## A table of maximum atomic spin moment and gap between filled and empty levels for point defects in crystals that contain aluminium

Below are 10 point defects in crystals that contain aluminium. For each one the table gives the maximum atomic spin moment and gap between filled and empty levels, as calculated with HSEsol in the unnamed plane-wave code. Before these calculations, the crystal structures were relaxed with PBEsol.

```
crystal     crystal structure                                                                defect  max. spin moment of an atom (μB)  gap between filled and empty levels (eV)
AlGa2P3                  P3m1                                            Pb-doped, cell of 36 atoms                             0.103                                     0.000
YAlGaInO6                  R3                                            Mg-doped, cell of 40 atoms                             0.109                                     0.114
LuAlGa2O6                  R3                                            Zn-doped, cell of 40 atoms                             0.127                                     0.000
AlN                  wurtzite  Ge-doped, +2.4% biaxial strain in the (0001) plane, cell of 72 atoms                             0.149                                     0.425
Sc2AlInO6                  R3                                            Sn-doped, cell of 40 atoms                             0.158                                     0.759
GaAlN2                     Cm                                            Cd-doped, cell of 36 atoms                             0.238                                     0.000
LiAlO2                   R-3m                                          Al vacancy, cell of 63 atoms                             0.394                                     0.491
ScAl3Ga2N6                 Cm                            Ga vacancy (site 1 of 2), cell of 35 atoms                             0.539                                     0.784
GaAlSb2                   R3m                                            Ti-doped, cell of 28 atoms                             0.860                                     0.000
AlGaO3                    R-3                                            Co-doped, cell of 40 atoms                             3.016                                     0.000
```

The 7 crystals that contain gallium have a mean gap between filled and empty levels of 0.128 eV. The rest average 0.558 eV. Knowing the maximum atomic spin moment of a crystal in this set tells you little about its gap between filled and empty levels.